## Mercury-doped crystals: distance to the site's neighbours and substitution energy

The table lists the distance to the site's neighbours and substitution energy of 7 mercury-doped crystals, calculated with PBEsol in VASP.

| crystal | crystal structure | defect | mean distance to neighbours (Å) | substitution energy (eV) |
|---|---|---|---|---|
| InCu3O2 | R-3m | Hg-doped, cell of 24 atoms | 2.8050 | 0.38 |
| Cd4Te3Se | R3m | Hg-doped, cell of 32 atoms | 2.7550 | 0.66 |
| GaP | wurtzite | Hg-doped, cell of 36 atoms | 2.4831 | 1.85 |
| AlGaAg2Se4 | I-4 | Hg-doped, cell of 32 atoms | 2.6264 | 1.73 |
| Cd4TeSe2S | P3m1 | Hg-doped, cell of 32 atoms | 2.6377 | 0.79 |
| AlIn2N3 | P3m1 | Hg-doped, cell of 24 atoms | 2.2883 | 5.32 |
| Al2PN | P3m1 | Hg-doped, −0.5% biaxial strain in the (0001) plane, cell of 36 atoms | 2.4293 | 1.88 |

The highest substitution energy belongs to Hg-doped AlIn2N3, at 5.32 eV, while Hg-doped InCu3O2 has the lowest, at 0.38 eV. Ranked by substitution energy, the crystals appear in exactly the opposite sequence to their ranking by distance to the site's neighbours. The defect energies are for neutral defects, with atoms exchanged with the pure elements.